The mean nearest-neighbour distance and density shown here for 16 crystals that contain germanium are calculated values. UPET 0.3.1 was used, with PET-OMAD-S as the method. No calculation is needed for the mean atomic mass, which is given by the formula. Whether every one of these crystals can actually be made is not shown by such calculations, and some are known only on paper.

| crystal | mean nearest-neighbour distance (Å) | density (g/cm³) | mean atomic mass (u) |
|---|---|---|---|
| V4Si3Ge (Pmmm) | 2.47 | 5.79 | 45.08 |
| Be2Ge (antifluorite) | 2.31 | 3.94 | 30.22 |
| Sc2GeTe2S2 (Imm2) | 2.57 | 4.76 | 68.84 |
| Ge3Te2Se (P-3m1) | 2.87 | 6.30 | 92.01 |
| Ge7C (P-43m) | 2.21 | 5.50 | 65.05 |
| Si2Ge3Pb (C222) | 2.46 | 5.51 | 80.21 |
| Sc2GeTe2S2 (I-4m2) | 2.69 | 4.71 | 68.84 |
| TiPdGe2 (Pmn2_1) | 2.57 | 7.97 | 74.89 |
| La3GeI5 (P-1) | 3.03 | 5.34 | 124.87 |
| HfNbSiGe (Pmm2) | 2.64 | 9.11 | 93.03 |
| GaGe (I-4m2) | 2.65 | 6.52 | 71.18 |
| Ge3SnSe4 (C2/m) | 2.77 | 5.98 | 81.56 |
| Lu2Ru2SiGe (Pmn2_1) | 2.58 | 10.57 | 108.80 |
| Si3Ge2Sn2Pb (Fmm2) | 2.48 | 5.35 | 84.27 |
| GeSnS2 (Cmc2_1) | 2.47 | 4.85 | 63.86 |
| Ge5Te4Se (I4/mmm) | 2.88 | 6.36 | 95.25 |

A tendency can be seen for the mean atomic mass to be higher in crystals whose mean nearest-neighbour distance is larger. An exception is found for Sc2GeTe2S2 (I-4m2) and Si3Ge2Sn2Pb: the mean nearest-neighbour distance of Sc2GeTe2S2 (I-4m2) is larger (2.69 Å against 2.48 Å), yet its mean atomic mass is lower (68.84 u against 84.27 u). Among the listed crystals, the mean nearest-neighbour distance is largest for La3GeI5, at 3.03 Å, and smallest for Ge7C, at 2.21 Å. For Sc2GeTe2S2 (Imm2) and Lu2Ru2SiGe, almost equal values of mean nearest-neighbour distance are found, 2.57 Å and 2.58 Å, while the mean atomic mass differs clearly: 68.84 u against 108.80 u.